For 11 films with (001) faces that contain boron, the surface energy and mean nearest-neighbour distance were calculated with SevenNet-0. The program used was SevenNet 0.13.0. The table below shows the results.

```
crystal       crystal structure    film  surface energy (J/m²)  mean nearest-neighbour distance (Å)
NiB(001)                   Cmcm   8.9 Å                   1.88                               1.8963
GdB12(001)                Fm-3m   7.5 Å                   2.40                               1.7143
ScBN2(001)                 C2/m   4.9 Å                   0.59                               1.6412
VB(001)                    Cmcm   7.4 Å                   3.34                               2.0053
CoB(001)                   Pnma   5.8 Å                   2.69                               1.9256
MnB(001)                   Pnma   4.1 Å                   2.53                               1.9181
CoWB(001)                  Pnma   9.8 Å                   3.74                               2.1593
FeB(001)                   Pnma   7.9 Å                   2.39                               1.9200
ThB12(001)                Fm-3m  11.3 Å                   2.02                               1.7690
Mg2MnB6(001)               C2/m   6.1 Å                   1.56                               1.8759
Fe2MoB4(001)               Immm  18.8 Å                   2.27                               1.9423
```

The mean nearest-neighbour distance is largest for CoWB(001), at 2.1593 Å, and smallest for ScBN2(001), at 1.6412 Å. As a rule of thumb for this table, the larger the mean nearest-neighbour distance, the higher the surface energy. Not every pair of crystals follows it. Compare NiB(001) and GdB12(001). NiB(001) has the larger mean nearest-neighbour distance, 1.8963 Å against 1.7143 Å. Its surface energy, however, is lower: 1.88 J/m² against 2.40 J/m².